## Calculated defect formation energy, outward shift of the neighbours and maximum shift of a host atom of point defects in crystals that contain tellurium

For 15 point defects in crystals that contain tellurium, the defect formation energy, outward shift of the neighbours and maximum shift of a host atom were computed with PBEsol in the unnamed plane-wave code, and the results appear in the table.

| crystal | crystal structure | defect | defect formation energy (eV) | mean outward shift of neighbours (Å) | max. shift of a host atom (Å) |
|---|---|---|---|---|---|
| LiInTe2 | I-42d | In vacancy, cell of 31 atoms | 2.746 | −0.509 | 2.6 |
| Bi3SbTe6 | – | Bi vacancy (site 3 of 3), sheet, cell of 19 atoms | 2.025 | 0.203 | 2.6 |
| MnTe | Cmc2_1 | Mn-on-Te antisite, cell of 32 atoms | 4.106 | −0.862 | 0.9 |
| Mg3Cd3Te2S4 | Pm | Te vacancy (site 1 of 2), cell of 47 atoms | 1.960 | −0.319 | 0.8 |
| Ga3Te2Se | – | Ga vacancy (site 6 of 6), sheet, cell of 35 atoms | 2.710 | −0.184 | 0.6 |
| CuAgHgGeTe4 | I-4 | Ge-on-Ag antisite, cell of 32 atoms | 1.224 | 0.126 | 0.4 |
| Sn3Pb3Te2SeS3 | Cm | S-on-Pb antisite (site 2 of 2), cell of 36 atoms | 1.728 | 0.087 | 0.4 |
| CuAgHgSnTe4 | I-4 | Sn vacancy, cell of 31 atoms | 2.241 | −0.360 | 0.4 |
| Ir3Te4Se4 | P-1 | Ir-on-Te antisite (site 2 of 2), cell of 33 atoms | 2.420 | −0.123 | 0.3 |
| ScSbTe2Se | – | Se-on-Sb antisite, sheet, cell of 35 atoms | 1.485 | 0.271 | 0.3 |
| ZrTaTe2Se2 | P2/m | Te-on-Ta antisite, cell of 24 atoms | 2.580 | 0.145 | 0.2 |
| In4Te3 | R-3m | In-on-Te antisite (site 2 of 2), cell of 28 atoms | 1.319 | −0.029 | 0.2 |
| GeSn4Te4Se | Cm | Se-on-Sn antisite (site 3 of 4), cell of 30 atoms | 1.344 | 0.010 | 0.1 |
| NiTe | NiAs type | Ni vacancy, cell of 31 atoms | 0.085 | −0.005 | 0.0 |
| CdHg3Te4 | Pmm2 | Cd-on-Hg antisite (site 1 of 4), cell of 32 atoms | −0.463 | −0.006 | 0.0 |

The defect formation energy ranged from −0.463 eV for the Cd-on-Hg antisite in CdHg3Te4 to 4.106 eV for the Mn-on-Te antisite in MnTe. The maximum shift of a host atom and the defect formation energy tended to go up together in this table. A counterexample came from the Ge-on-Ag antisite in CuAgHgGeTe4 and the Te-on-Ta antisite in ZrTaTe2Se2: with 0.4 Å the maximum shift of a host atom of the Ge-on-Ag antisite in CuAgHgGeTe4 was larger than the 0.2 Å of the Te-on-Ta antisite in ZrTaTe2Se2, but its defect formation energy of 1.224 eV was lower than 2.580 eV. The expected order also failed to hold for the Bi vacancy in Bi3SbTe6 and the Ga vacancy in Ga3Te2Se. It was the Bi vacancy in Bi3SbTe6 that had the larger maximum shift of a host atom, 2.6 Å against 0.6 Å, but the defect formation energy of the Bi vacancy in Bi3SbTe6 was lower, 2.025 eV against 2.710 eV for the Ga vacancy in Ga3Te2Se. Each defect carried no charge, and its energy was counted relative to the pure elements with which atoms were exchanged.